The table below covers 9 point defects in crystals that contain hafnium and gives the outward shift of the neighbours and maximum shift of a host atom of each. PET-MAD-S 1.6 calculations in UPET 0.3.1 supply every value.

```
crystal,crystal structure,defect,mean outward shift of neighbours (Å),max. shift of a host atom (Å)
HfSnS4,Imma,"Sn vacancy, cell of 23 atoms",0.338,0.838
HfTeS,–,"S vacancy, sheet, cell of 35 atoms",0.427,0.430
ZrHf2CN2,Imm2,"Hf vacancy (site 1 of 2), cell of 29 atoms",0.120,0.148
ZrHfAl4C5,R3m,"Hf-on-Al antisite (site 2 of 4), cell of 33 atoms",0.089,0.138
CaHfZnIr,F-43m,"Ca-on-Zn antisite, cell of 32 atoms",0.098,0.131
HfNbCN,P4/mmm,"Nb vacancy, cell of 31 atoms",0.035,0.068
HfN,rock salt,"Hf vacancy, cell of 31 atoms",0.050,0.056
HfTa3C4,R-3m,"Hf-on-Ta antisite, +3% biaxial strain in the (111) plane, cell of 32 atoms",0.029,0.032
Zr3Hf2MoN6,Amm2,"Zr-on-Hf antisite (site 2 of 2), cell of 24 atoms",0.017,0.018
```

A larger outward shift of the neighbours generally goes with a larger maximum shift of a host atom in this table. Compare the S vacancy in HfTeS with the Sn vacancy in HfSnS4: the S vacancy in HfTeS has a larger outward shift of the neighbours (0.427 Å against 0.338 Å), and still its maximum shift of a host atom is smaller (0.430 Å against 0.838 Å). The table's largest maximum shift of a host atom belongs to the Sn vacancy in HfSnS4 (0.838 Å), its smallest to the Zr-on-Hf antisite in Zr3Hf2MoN6 (0.018 Å). The mean maximum shift of a host atom is 0.072 Å among the 4 crystals that contain nitrogen and 0.314 Å among the others.